Poisson's ratio, density, Young's modulus and linear thermal expansion coefficient at 300 K of crystals of space group Pm-3m

Calculations with PET-OMAD-S in UPET 0.3.1 gave Poisson's ratio, density, Young's modulus and linear thermal expansion coefficient at 300 K for 18 crystals of space group Pm-3m, as tabulated below.

```
crystal,Poisson's ratio,density (g/cm³),Young's modulus (GPa),linear thermal expansion at 300 K (×10⁻⁶/K)
HfTa3C4,0.265,14.257,408,6
Hf3TaC4,0.224,13.392,420,6
Pb4SeS3,0.300,7.885,64,26
Ti3TaC4,0.227,7.611,425,7
MgNi3B,0.325,6.292,164,11
Sr3SnO,0.200,5.004,86,18
Y4PS3,0.284,4.833,118,12
Y3AlC,0.170,4.484,157,10
Sr4Se3S,0.251,4.439,71,16
Mg3ZnO4,0.231,4.434,279,12
Mg3PbS4,0.248,4.247,102,22
Ca4TeSe3,0.232,4.064,74,18
Ca3PbS4,0.253,4.049,87,14
Mg8Ge3Pb,0.216,3.784,78,18
KNa3I4,0.270,3.563,19,42
Rb3KI4,0.297,3.527,13,49
Sr3CaS4,0.238,3.493,84,15
Ca3MgS4,0.220,2.667,103,22
```

Mean linear thermal expansion coefficient at 300 K is 6 ×10⁻⁶/K for the 3 crystals that contain tantalum and 20 ×10⁻⁶/K for the rest. Linear thermal expansion coefficient at 300 K generally runs against Young's modulus: crystals whose Young's modulus is higher mostly have a smaller linear thermal expansion coefficient at 300 K. Mg3PbS4 and Sr4Se3S run against this tendency. Mg3PbS4 has the higher Young's modulus, 102 GPa against 71 GPa, yet its linear thermal expansion coefficient at 300 K is larger: 22 ×10⁻⁶/K against 16 ×10⁻⁶/K.